Calculated Fermi velocity, lattice parameter b, mean nearest-neighbour distance and lattice parameter c for crystals of space group Pmm2 that contain silicon

Below are Fermi velocity, lattice parameter b, mean nearest-neighbour distance and lattice parameter c for 9 crystals of space group Pmm2 that contain silicon. Every value is a calculated result. The calculations used r2SCAN and were run in the unnamed plane-wave code.

```
crystal  mean Fermi velocity (×10⁵ m/s)   b (Å)  mean nearest-neighbour distance (Å)  c (Å)
TiWSiC                            2.730  2.9464                               2.2883  6.324
W2SiC                             3.450  3.0069                               2.2821  6.128
Mo2SiC                            4.038  3.0317                               2.2804  5.761
Ta2SiC                            3.385  3.0854                               2.3567  6.464
Ni2SiGe                           6.120  3.3043                               2.3328  4.727
NiIrSi2                           5.636  3.4693                               2.3540  4.938
WMoSiGe                           4.312  3.5141                               2.5279  5.505
SiGe2C                            9.549  3.7684                               2.0670  5.284
Ta2SiGe                           7.258  4.0177                               2.6748  4.999
```

The highest Fermi velocity in the table is that of SiGe2C, 9.549 ×10⁵ m/s. The lowest is that of TiWSiC, 2.730 ×10⁵ m/s. As a rule, the Fermi velocity is higher in crystals whose lattice parameter b is larger. WMoSiGe and Ni2SiGe are an example of an exception. Although the lattice parameter b of WMoSiGe is larger, at 3.5141 Å against 3.3043 Å, its Fermi velocity is lower, at 4.312 ×10⁵ m/s against 6.120 ×10⁵ m/s. The mean Fermi velocity is 6.810 ×10⁵ m/s for the 4 crystals that contain germanium and 3.848 ×10⁵ m/s for all others.